The table lists the bulk modulus, shear modulus and basal-plane thermal expansion coefficient at 300 K of 7 crystals that contain aluminium, calculated with r2SCAN in VASP 6.6.1.

| crystal | structure | bulk modulus (GPa) | shear modulus (GPa) | basal-plane thermal expansion coefficient at 300 K (×10⁻⁶/K) |
|---|---|---|---|---|
| Al2Cu | I4/mcm | 114.21 | 44 | 11.45 |
| Sc2AlN3 | P-3m1 | 228.00 | 159 | 7.59 |
| Al2O3 | R-3c | 259.72 | 168 | 4.97 |
| AlN | wurtzite | 212.13 | 134 | 3.01 |
| AlN | R3m | 212.49 | 134 | 3.08 |
| AlAs | wurtzite | 76.35 | 44 | 4.17 |
| Al2SbAs | R3m | 63.71 | 37 | 5.27 |

With 11.45 ×10⁻⁶/K, the basal-plane thermal expansion coefficient at 300 K of Al2Cu is the largest in the table. The basal-plane thermal expansion coefficient at 300 K of AlN (wurtzite), 3.01 ×10⁻⁶/K, is the smallest. Comparing the shear modulus with the basal-plane thermal expansion coefficient at 300 K, no clear pattern appears in these data.